The table lists minimum optical phonon frequency, mean nearest-neighbour distance and maximum zone-centre phonon frequency without LO shift for 7 crystals of three elements. I calculated every value with PBEsol, running VASP.

```
crystal,structure,min. optical phonon at Γ (cm⁻¹),mean nearest-neighbour distance (Å),"max. phonon at Γ, no LO shift (cm⁻¹)"
Tl2SnBr6,Fm-3m,-33.9,2.841,214.3
GaInS2,P4/mmm,69.5,2.695,249.2
Cu2AgGe,Heusler,127.0,2.627,174.7
HfNiGe,half-Heusler,200.1,2.504,249.6
Al2CuAu,P2_1/m,65.5,2.501,358.0
In2CS,P3m1,64.0,2.269,529.7
MgNiO2,R-3m,235.1,2.086,533.8
```

Broadly speaking, a crystal with a larger mean nearest-neighbour distance has a lower maximum zone-centre phonon frequency without LO shift, but the pattern is not strict. Against this, Tl2SnBr6 has a larger mean nearest-neighbour distance than Cu2AgGe (2.841 Å against 2.627 Å), while its maximum zone-centre phonon frequency without LO shift is higher: 214.3 cm⁻¹ against 174.7 cm⁻¹. The largest mean nearest-neighbour distance belongs to Tl2SnBr6 (2.841 Å), while MgNiO2 has the smallest (2.086 Å). If a phonon frequency in the table is negative, read it as imaginary. That means the structure isn't stable in the form shown.